We ran PBEsol calculations in VASP for 11 crystals of the CsCl type that contain indium, and the table gives their elastic constant C11, elastic constant C12 and volume per atom.

```
crystal,C11 (GPa),C12 (GPa),volume per atom (Å³)
InRu,249,153,16.206
InCo,184,133,14.549
InNi,169,124,14.909
InPd,156,127,17.143
YIn,73,59,25.412
InAg,63,75,20.122
InGe,52,65,21.814
CaIn,51,32,27.364
ZnIn,49,56,20.272
InPb,41,48,27.931
InBr,39,22,29.134
```

In most pairs, the crystal with the larger volume per atom has the lower elastic constant C12. The tendency does not hold for InRu and InCo. The volume per atom of InRu is larger, at 16.206 Å³ against 14.549 Å³, but its elastic constant C12 is higher: 153 GPa against 133 GPa. No crystal here exceeds the volume per atom of InBr, which is 29.134 Å³, and none falls below that of InCo, which is 14.549 Å³.